### Table of volume per atom and maximum zone-centre phonon frequency without LO shift for crystals of space group Cmmm

Below are the volume per atom and maximum zone-centre phonon frequency without LO shift of 9 crystals of space group Cmmm. None of these numbers are measured. They come from PBEsol calculations done in Quantum ESPRESSO.

```
crystal    volume per atom (Å³)  max. phonon at Γ, no LO shift (cm⁻¹)
Mg3ZnS4                    17.0                                 349.8
BiSbO4                     14.3                                 677.6
NbAl6W                     15.2                                 400.8
ZrGe3O8                    10.3                                 815.0
HfGe2SnO8                  10.9                                 796.0
ZrHfO4                     12.6                                 785.3
TaMo                       16.3                                 226.8
ZrGeO4                     11.1                                 779.3
TiSi                       14.1                                 364.6
```

The largest volume per atom in the table belongs to Mg3ZnS4 (17.0 Å³), and the smallest to ZrGe3O8 (10.3 Å³). On the whole, the maximum zone-centre phonon frequency without LO shift goes down as the volume per atom goes up: where the volume per atom is larger, the maximum zone-centre phonon frequency without LO shift is usually lower. The trend does not hold everywhere. Mg3ZnS4 has a larger volume per atom than TaMo (17.0 Å³ vs. 16.3 Å³), and still its maximum zone-centre phonon frequency without LO shift (349.8 cm⁻¹) is higher than that of TaMo (226.8 cm⁻¹). Splitting the table helps here: the 3 crystals that contain germanium average 10.8 Å³ in volume per atom, the others 14.9 Å³. A similar volume per atom does not mean a similar maximum zone-centre phonon frequency without LO shift. BiSbO4 has 14.3 Å³ and TiSi has 14.1 Å³, yet the maximum zone-centre phonon frequencies without LO shift are 677.6 cm⁻¹ and 364.6 cm⁻¹.